For 12 crystals of space group P-6m2 that contain fluorine, I calculated the density and mean nearest-neighbour distance with PBEsol in SIESTA, and the results are in the table below. As for the mean atomic mass, that is taken from the formula rather than calculated.

```
crystal,density (g/cm³),mean nearest-neighbour distance (Å),mean atomic mass (u)
La2BrNF2,5.5,2.522,68.29
Y2BrNF2,4.9,2.376,51.62
ZnCdPF,5.1,2.371,56.94
ZrGaP2F,4.2,2.347,48.38
HfGaP2F,5.8,2.333,65.83
Mg2MoAs2F,4.6,2.234,52.23
Sc2BrNF2,4.2,2.232,36.97
Mg2MoP2F,3.7,2.181,37.58
MgZnNF,4.3,2.032,30.67
Mg2MoN2F,4.6,2.017,31.93
KSrCO3F,3.1,1.835,29.39
KCaCO3F,2.7,1.774,22.60
```

Broadly speaking, a crystal with a larger mean nearest-neighbour distance also has a higher mean atomic mass, but the pattern is not strict. Y2BrNF2 and HfGaP2F go the other way. The mean nearest-neighbour distance is 2.376 Å for Y2BrNF2 and 2.333 Å for HfGaP2F, so larger for Y2BrNF2, but the mean atomic mass of Y2BrNF2 is lower, 51.62 u against 65.83 u. Whether all of these crystals can be made is not something these calculations tell us. Some are known only on paper.